Calculated values of mean nearest-neighbour distance and formation energy are given below for 13 crystals of space group R-3m that contain antimony. All calculations used PBEsol and were run in SIESTA.

```
crystal     mean nearest-neighbour distance (Å)  formation energy (eV/atom)
Al2SbP                                     2.62                     -0.1695
Ga2SbP                                     2.64                     -0.0365
Mg4GaSb                                    2.75                     -0.2089
Mg4AlSb                                    2.82                     -0.0769
Li4GaIn2Sb                                 2.82                     -0.3387
In2SbP                                     2.83                     -0.0163
Mg4TlSb                                    2.86                     -0.1366
Mg4InSb                                    2.87                     -0.1452
CuSbTe2                                    2.87                      0.0310
SnSb3                                      2.95                     -0.0231
AgSbTe2                                    2.99                     -0.0687
GeSb2Te4                                   3.01                     -0.0117
NaSbTe2                                    3.12                     -0.4659
```

At the top of the range for mean nearest-neighbour distance is NaSbTe2, with 3.12 Å. At the bottom is Al2SbP, with 2.62 Å. The formation energy shows no clear dependence on the mean nearest-neighbour distance in these results. Although the mean nearest-neighbour distance of Li4GaIn2Sb (2.82 Å) is close to that of In2SbP (2.83 Å), their formation energies differ markedly: -0.3387 eV/atom against -0.0163 eV/atom.